### Computed electron affinity and minimum direct gap for a set of films with (110) faces

Listed below are electron affinity and minimum direct gap for 9 films with (110) faces. None of the values is measured, since all come from r2SCAN calculations in VASP 6.6.1.

```
crystal          crystal structure    film  electron affinity (eV)  minimum direct gap (eV)
RbBr(110)                rock salt  14.9 Å                    1.26                     4.44
Cs2IBr(110)                 P4/mmm   6.2 Å                    0.98                     4.41
Cs2NaInCl6(110)              Fm-3m  14.8 Å                    3.67                     3.50
Ba2CaMoO6(110)               Fm-3m   5.9 Å                    2.03                     3.02
Mg2SeS(110)                 P4/mmm  13.3 Å                    2.75                     2.91
BiAsSe(110)                   Pnma   5.2 Å                    3.23                     1.28
TaRhO4(110)                 I4_1md   9.5 Å                    5.96                     0.89
CdGeAs2(110)                 I-42d   6.3 Å                    4.67                     0.70
NbRuSb(110)           half-Heusler   8.7 Å                    4.08                     0.34
```

At 5.96 eV, the electron affinity of TaRhO4(110) is the largest in the set. At 0.98 eV, that of Cs2IBr(110) is the smallest. In most cases, a larger electron affinity goes with a smaller minimum direct gap. A counterexample is found in Cs2NaInCl6(110) and Mg2SeS(110). With 3.67 eV against 2.75 eV, Cs2NaInCl6(110) has the larger electron affinity. With 3.50 eV against 2.91 eV, its minimum direct gap is still larger than that of Mg2SeS(110).